### Crystals that contain sulfur and their volume per atom, bulk modulus and band gap

The following table gives calculated values for the volume per atom, bulk modulus and band gap of 11 crystals that contain sulfur. All values come from PBEsol calculations performed in GPAW.

| crystal | volume per atom (Å³) | bulk modulus (GPa) | band gap (eV) |
|---|---|---|---|
| Hg4Te3S (Pmm2) | 32.110 | 45.01 | 0.00 |
| Cd2TeS (R3m) | 29.016 | 49.27 | 0.00 |
| Hg2TeS (P-4m2) | 29.860 | 49.40 | 0.00 |
| Pb2TeS (P4/mmm) | 29.661 | 50.49 | 0.00 |
| Ca4Se3S (Pm-3m) | 24.646 | 54.39 | 1.97 |
| Mg2InCuS4 (I-42m) | 21.648 | 66.20 | 1.14 |
| Mg2SnS3 (P-3m1) | 19.614 | 72.13 | 0.94 |
| Zn3Al3AsP2S3 (Cm) | 20.252 | 78.69 | 1.69 |
| HfSiS (P4/nmm) | 16.261 | 148.74 | 0.00 |
| NiS (rock salt) | 12.617 | 159.62 | 0.00 |
| NbS (I4_1md) | 15.112 | 201.15 | 0.00 |

As a rule, those crystals whose bulk modulus is higher have a volume per atom that is smaller. Not every pair follows the trend. Hg2TeS, whose bulk modulus is higher than that of Cd2TeS (49.40 GPa versus 49.27 GPa), has a volume per atom of 29.860 Å³, which is larger than the 29.016 Å³ found for Cd2TeS.

At the upper end of the range of volumes per atom stands Hg4Te3S with 32.110 Å³, and at the lower end NiS with 12.617 Å³. For the 4 crystals that contain tellurium, the volume per atom averages 30.162 Å³. The other crystals have a mean value of 18.593 Å³.